# Computed band gap, elastic constant C44 and elastic constant C12 for crystals that contain tin

The band gap, elastic constant C44 and elastic constant C12 of 6 crystals that contain tin were computed with BEEF-vdW. VASP was used for all runs, and the table shows the results.

| crystal | structure | band gap (eV) | C44 (GPa) | C12 (GPa) |
|---|---|---|---|---|
| SnO2 | I-42d | 2.2 | 5.3 | 3.6 |
| MgSn3C4N8 | R-3m | 1.0 | 18.3 | 35.0 |
| MgSnPbTe3 | P3m1 | 0.3 | 26.6 | 24.3 |
| FeSn | CsCl type | 0.0 | 28.9 | 89.5 |
| MgSnPbS3 | P3m1 | 0.4 | 38.3 | 38.5 |
| Fe2CoSn | F-43m | 0.0 | 98.2 | 129.8 |

As a tendency, the band gap is smaller in crystals whose elastic constant C12 is higher. MgSn3C4N8 and MgSnPbTe3 go against this. MgSn3C4N8 has a higher elastic constant C12 (35.0 GPa against 24.3 GPa), yet its band gap is larger (1.0 eV against 0.3 eV).